# Defect formation energy, outward shift of the neighbours and maximum shift of a host atom of point defects in crystals that contain gallium

The table covers 11 point defects in crystals that contain gallium. Its columns give the defect formation energy, outward shift of the neighbours and maximum shift of a host atom, as calculated with PBE+D3(BJ) in VASP.

| crystal | crystal structure | defect | defect formation energy (eV) | mean outward shift of neighbours (Å) | max. shift of a host atom (Å) |
|---|---|---|---|---|---|
| Ga4TeSeS2 | R3m | S-on-Se antisite, cell of 32 atoms | -0.289 | -0.035 | 0.0 |
| GaIn3Se4 | P3m1 | In-on-Ga antisite, cell of 32 atoms | 0.023 | 0.132 | 0.2 |
| GaIn3Se3S | P3m1 | Se-on-S antisite, cell of 32 atoms | 0.228 | 0.033 | 0.0 |
| GaInS2 | P-6m2 | In-on-Ga antisite, cell of 32 atoms | 0.266 | 0.136 | 0.2 |
| LaGaTe3 | P3m1 | Te-on-Ga antisite, cell of 35 atoms | 1.597 | 0.339 | 0.4 |
| GaIn5Te2Se4 | P3m1 | Ga-on-Te antisite (site 2 of 2), cell of 36 atoms | 1.825 | -0.396 | 0.6 |
| Ga2In2Se3S | P3m1 | Ga vacancy (next to 1 Ga and 3 Se), cell of 31 atoms | 2.797 | 0.105 | 1.1 |
| Ga4TeSe2S | P3m1 | Ga-on-S antisite, cell of 32 atoms | 2.812 | 0.050 | 0.1 |
| Al2GaB3N6 | Cm | Ga-on-B antisite (site 1 of 3), cell of 36 atoms | 2.884 | 0.238 | 0.3 |
| Ga3InSe4 | P3m1 | In vacancy, cell of 31 atoms | 2.929 | -0.077 | 0.8 |
| GaBPN | P-6m2 | Ga vacancy, cell of 35 atoms | 7.643 | 0.098 | 0.4 |

Among these crystals, the outward shift of the neighbours is largest for the Te-on-Ga antisite in LaGaTe3 and smallest for the Ga-on-Te antisite in GaIn5Te2Se4. The values are 0.339 Å and -0.396 Å. These crystals show no clear trend in the defect formation energy with the outward shift of the neighbours. The 7 crystals that contain selenium have a mean outward shift of the neighbours of -0.027 Å. The others have a mean of 0.203 Å. All defects here are neutral, and their energies refer to atoms exchanged with the pure elements.